The table lists the band gap and mean nearest-neighbour distance of 10 crystals that contain oxygen, as calculated with PBE in VASP.

| crystal | band gap (eV) | mean nearest-neighbour distance (Å) |
|---|---|---|
| NaMgVO4 (Cmcm) | 3.51 | 1.840 |
| ZrHfO4 (R-3m) | 3.43 | 2.199 |
| Al6Cd4SO12 (I-43m) | 2.71 | 1.887 |
| ZnAl2O4 (R3m) | 2.59 | 1.914 |
| Ga4GeO8 (C2/m) | 1.99 | 1.876 |
| FePO4 (P3_121) | 1.18 | 1.602 |
| Li2PdO2 (Immm) | 1.14 | 1.971 |
| Ca2TiTeO6 (C2/m) | 1.04 | 2.076 |
| LaCrO3 (cubic perovskite) | 0.33 | 2.110 |
| CsKINO8 (I-4m2) | 0.00 | 1.818 |

The band gap is largest for NaMgVO4, at 3.51 eV, and smallest for CsKINO8, at 0.00 eV. In this set of crystals, the mean nearest-neighbour distance does not follow the band gap in any recognizable way.